Crystals of space group P321: minimum direct gaps

For 8 crystals of space group P321, we worked out the minimum direct gaps. The method was r2SCAN, and the program was VASP 6.6.1. The table shows the values. The relaxation of the structures was done beforehand, with PBEsol. The mean atomic mass follows from the formula alone. It is not a result of the calculations.

| crystal | mean atomic mass (u) | minimum direct gap (eV) |
|---|---|---|
| Mg4Ta2O9 | 40 | 1.4 |
| ZrSiO4 | 31 | 5.2 |
| SnSiO4 | 35 | 2.9 |
| Cs3Sb2Cl9 | 69 | 2.5 |
| SiGeO4 | 27 | 4.3 |
| Rb3Sb2Cl9 | 58 | 2.7 |
| K3Sb2Cl9 | 49 | 2.9 |
| TiSiO4 | 23 | 4.1 |

Crystals with a larger minimum direct gap mostly have a lower mean atomic mass. This is a trend, not a strict rule. ZrSiO4 and TiSiO4 go against this trend. The minimum direct gap of ZrSiO4 is larger (5.2 eV against 4.1 eV). But its mean atomic mass is higher (31 u against 23 u).

We can follow one element down its group: K3Sb2Cl9 2.9 eV, Rb3Sb2Cl9 2.7 eV, Cs3Sb2Cl9 2.5 eV. The minimum direct gap drops from each crystal to the next. The mean minimum direct gap is 4.1 eV for the 4 crystals that contain silicon. It is 2.4 eV for the other crystals. The minimum direct gap is largest for ZrSiO4, at 5.2 eV. It is smallest for Mg4Ta2O9, at 1.4 eV.